## Crystals that contain platinum: net spin moments per atom

We calculated the net spin moments per atom of 9 crystals that contain platinum. The method was WC. The program was FLEUR. The results are collected in the table below. Keep in mind how the structures were prepared. They were relaxed earlier with PBEsol. One column is different from the others. The mean atomic mass comes from the formula, not from the calculations.

```
crystal              mean atomic mass (u)  net moment per atom (μB)
CoNi2Cu4Pt (P4/mmm)                 78.20                      0.32
NiAgPt2 (R-3m)                     139.18                      0.26
Co3Ni3CuPt (P-4m2)                  76.44                      0.90
Fe3CoNi5Pt3 (Pmmm)                  92.10                      1.24
FeCo3Ni3Pt (P-4m2)                  75.48                      1.21
NiCu3Pt (R3m)                       88.88                      0.09
NiPt6Si (P4/mmm)                   157.16                      0.00
FePt (R-3m)                        125.46                      0.00
MnCo6Pt (Fm-3m)                     75.45                      1.52
```

Take the 5 crystals that contain cobalt. Their net spin moment per atom averages 1.04 μB. The other crystals average 0.09 μB. The net spin moment per atom and the mean atomic mass tend to move in opposite directions. Where the net spin moment per atom is larger, the mean atomic mass is usually lower. A few crystals may not follow this. Take Fe3CoNi5Pt3 and CoNi2Cu4Pt as a counterexample. Their net spin moment per atom values are 1.24 μB and 0.32 μB. Their mean atomic mass values are 92.10 u and 78.20 u. So Fe3CoNi5Pt3 has the larger net spin moment per atom, but its mean atomic mass is higher.

A calculation does not prove that a crystal can be made. Some of these crystals exist only on paper.